# Calculated surface energy and electron affinity for films with (10-11) faces

Listed are 9 films with (10-11) faces. For each, surface energy and electron affinity were calculated with PBE, using CP2K 2026.2.

```json
[
  {"crystal": "Li6TeO6(10-11)", "crystal structure": "R-3", "film": "15.0 Å", "surface energy (J/m²)": 0.509, "electron affinity (eV)": 2.617},
  {"crystal": "In2O3(10-11)", "crystal structure": "R-3c", "film": "4.6 Å", "surface energy (J/m²)": 1.020, "electron affinity (eV)": 4.810},
  {"crystal": "Hf2P2S(10-11)", "crystal structure": "P-3m1", "film": "6.2 Å", "surface energy (J/m²)": 0.881, "electron affinity (eV)": 3.299},
  {"crystal": "Al2O3(10-11)", "crystal structure": "R-3c", "film": "9.9 Å", "surface energy (J/m²)": 2.143, "electron affinity (eV)": 3.435},
  {"crystal": "AlGaO3(10-11)", "crystal structure": "R-3", "film": "8.1 Å", "surface energy (J/m²)": 1.657, "electron affinity (eV)": 4.671},
  {"crystal": "Te(10-11)", "crystal structure": "P3_121", "film": "9.5 Å", "surface energy (J/m²)": 0.173, "electron affinity (eV)": 4.347},
  {"crystal": "Li3Bi(10-11)", "crystal structure": "P6_3/mmc", "film": "11.2 Å", "surface energy (J/m²)": 0.621, "electron affinity (eV)": 2.694},
  {"crystal": "LaI3(10-11)", "crystal structure": "P6_3/m", "film": "8.0 Å", "surface energy (J/m²)": 0.226, "electron affinity (eV)": 3.069},
  {"crystal": "MgSiO3(10-11)", "crystal structure": "R-3", "film": "7.9 Å", "surface energy (J/m²)": 1.595, "electron affinity (eV)": 2.372}
]
```

- The largest value of surface energy belongs to Al2O3(10-11) (2.143 J/m²), the smallest to Te(10-11) (0.173 J/m²).
- The values of surface energy give no clear indication of electron affinity here.
- Crystals that contain oxygen (5 entries) have a mean surface energy of 1.385 J/m², the others one of 0.475 J/m².